The table lists maximum gap near the Fermi level, maximum shift of a host atom and defect formation energy for 7 copper interstitials. All values are calculated with PBEsol in the unnamed plane-wave code.

| crystal | crystal structure | defect | max. gap near the Fermi level (eV) | max. shift of a host atom (Å) | defect formation energy (eV) |
|---|---|---|---|---|---|
| ThSO | P4/nmm | Cu interstitial, cell of 25 atoms | 0.7 | 0.063 | 1.781 |
| Al4Ga3P7 | R3m | Cu interstitial, cell of 43 atoms | 1.3 | 0.076 | 1.717 |
| BSb | zinc blende | Cu interstitial, cell of 33 atoms | 0.6 | 0.085 | 2.604 |
| Al2In5P7 | R3m | Cu interstitial, cell of 43 atoms | 0.9 | 0.109 | 1.580 |
| AlPO4 | I-4 | Cu interstitial, −1.5% biaxial strain in the (001) plane, cell of 49 atoms | 1.2 | 0.185 | 4.106 |
| ZrS2 | P2_1/c | Cu interstitial, cell of 25 atoms | 0.6 | 0.252 | 0.220 |
| Zn4SiSnO8 | I-4 | Cu interstitial, cell of 29 atoms | 0.6 | 1.377 | 2.491 |

Here, knowing maximum gap near the Fermi level says little about defect formation energy. Mean defect formation energy: 2.793 eV for the 3 crystals that contain oxygen, 1.530 eV for the rest.

All defects are neutral. Energies assume exchange of atoms with the pure elements.